Below are 11 crystals of space group R-3m with their formation energy and volume per atom. The values come from MACE-MPA-0 calculations run in MACE. The mean atomic mass is given for reference. It is derived from the formula, not computed.

| crystal | formation energy (eV/atom) | mean atomic mass (u) | volume per atom (Å³) |
|---|---|---|---|
| CaLi4HgSn2 | −0.421 | 63.2 | 20.98 |
| MgCd2Ag4Sn | −0.079 | 99.9 | 19.79 |
| Mg6HgS7 | −1.199 | 40.8 | 18.49 |
| AlGa | 0.020 | 48.4 | 17.32 |
| InCuO2 | −1.276 | 52.6 | 14.40 |
| YGaN2 | −0.787 | 46.7 | 12.18 |
| Al6C3N2 | −0.542 | 20.5 | 11.53 |
| Mg3Cd2O5 | −2.114 | 37.8 | 11.19 |
| Nb2V2WC5 | −0.339 | 53.2 | 10.28 |
| MoB2 | −0.450 | 39.2 | 9.27 |
| B6P | −0.191 | 13.7 | 9.03 |

Among these crystals, CaLi4HgSn2 has the largest volume per atom (20.98 Å³) and B6P the smallest volume per atom (9.03 Å³). The mean atomic mass mostly follows the volume per atom. A larger volume per atom usually comes with a higher mean atomic mass.

Not every crystal fits. Mg6HgS7 has the larger volume per atom (18.49 Å³, against 10.28 Å³ for Nb2V2WC5) but the lower mean atomic mass (40.8 u, against 53.2 u). Al6C3N2 and MoB2 form a further exception. For Al6C3N2 the volume per atom is 11.53 Å³ and for MoB2 it is 9.27 Å³, so Al6C3N2 has the larger volume per atom. Even so, the mean atomic mass of Al6C3N2, 20.5 u, is lower than that of MoB2, 39.2 u.